The table lists the effective hole mass, volume per atom and band gap of 9 crystals of four elements. All values were calculated with PBE in Quantum ESPRESSO 7.5.

| crystal | structure | hole mass (mₑ) | volume per atom (Å³) | band gap (eV) |
|---|---|---|---|---|
| RbLiTa2O6 | Amm2 | 1.698 | 13.08 | 2.6 |
| Y2GaInN4 | I-4m2 | 0.880 | 13.34 | 1.4 |
| Zn7Te2Se2S3 | Imm2 | 0.375 | 23.54 | 0.9 |
| ZrPbSeO2 | P4/mmm | 0.184 | 19.29 | 1.0 |
| Sr2ZrTiO6 | Fm-3m | 1.253 | 13.31 | 2.4 |
| Cs2BaPbCl6 | P4/mmm | 0.399 | 40.99 | 2.9 |
| BaIn2SbP | P6_3mc | 0.254 | 32.86 | 0.4 |
| YScAl2O6 | R32 | 0.952 | 10.03 | 4.1 |
| BaTiSO2 | Pm | 0.753 | 18.55 | 1.8 |

Cs2BaPbCl6 has the largest volume per atom, with 40.99 Å³. YScAl2O6 has the smallest, with 10.03 Å³. The volume per atom and the effective hole mass tend to move in opposite directions. There may be exceptions. An exception is Cs2BaPbCl6. Its volume per atom of 40.99 Å³ is larger than the 19.29 Å³ of ZrPbSeO2. Its effective hole mass of 0.399 mₑ is larger than the 0.184 mₑ of ZrPbSeO2. With PBE, calculated volumes usually come out slightly above measured values. As a result, densities come out slightly low.